Bulk modulus, band gap, Debye temperature and lattice parameter c for a set of crystals of space group Cm

The table below lists the bulk modulus, band gap, Debye temperature and lattice parameter c of 9 crystals of space group Cm. All values were calculated with PBEsol in the unnamed plane-wave code.

| crystal | bulk modulus (GPa) | band gap (eV) | elastic Debye temperature (K) | c (Å) |
|---|---|---|---|---|
| ThZrTiO6 | 149 | 3.28 | 427.57 | 7.11 |
| Li3Al2GaO6 | 88 | 1.52 | 559.65 | 5.44 |
| Li3AlGa2O6 | 88 | 1.17 | 503.20 | 5.47 |
| Si2GeSn3N8 | 215 | 1.13 | 644.50 | 5.99 |
| AlIn2AsP2 | 69 | 0.88 | 316.76 | 5.80 |
| SiGe2Sn3N8 | 204 | 0.67 | 628.10 | 6.04 |
| GaIn2AsP2 | 67 | 0.38 | 304.66 | 5.81 |
| AlGaInSb3 | 49 | 0.27 | 239.17 | 6.26 |
| In2BAsP2 | 80 | 0.00 | 348.09 | 5.64 |

- The Debye temperature ranges from 239.17 K for AlGaInSb3 to 644.50 K for Si2GeSn3N8.
- The Debye temperature and the bulk modulus tend to increase together.
- The tendency does not hold for Li3Al2GaO6 and ThZrTiO6. Of the two, Li3Al2GaO6 has the higher Debye temperature, at 559.65 K compared with 427.57 K. Its bulk modulus, however, is lower: 88 GPa compared with 149 GPa.